### Data for crystals that contain yttrium: density and band gap

This table holds calculated density and band gap for 15 crystals that contain yttrium. I ran the calculations in VASP at the PBEsol level.

| crystal | density (g/cm³) | band gap (eV) |
|---|---|---|
| YIr3B2 (P6/mmm) | 14.4 | 0.0 |
| LaY2Cu3O6 (C2/m) | 5.2 | 2.5 |
| Y2InN3 (I4/mmm) | 6.7 | 0.7 |
| YAs (rock salt) | 5.7 | 0.0 |
| La5YTa2O14 (C2/m) | 7.2 | 3.3 |
| YScAl2As4 (I4/mmm) | 4.9 | 0.0 |
| Y4InCu3 (Im-3m) | 6.3 | 0.0 |
| LuYB8 (Pmc2_1) | 6.0 | 0.0 |
| YNiPb3 (Cmmm) | 10.1 | 0.0 |
| LaYSc2O6 (R3) | 4.8 | 4.1 |
| Y2Re4GeSnC2 (Amm2) | 11.3 | 0.0 |
| YHf2InO7 (C2) | 6.6 | 3.4 |
| Y2Se2S (P-6m2) | 4.2 | 0.8 |
| CaY2CrO6 (R-3) | 4.9 | 0.0 |
| Y2TiAlN4 (P-42m) | 4.5 | 0.0 |

I see no clear relation between the band gap and the density in this table. No crystal here has a density above that of YIr3B2 (14.4 g/cm³) or below that of Y2Se2S (4.2 g/cm³).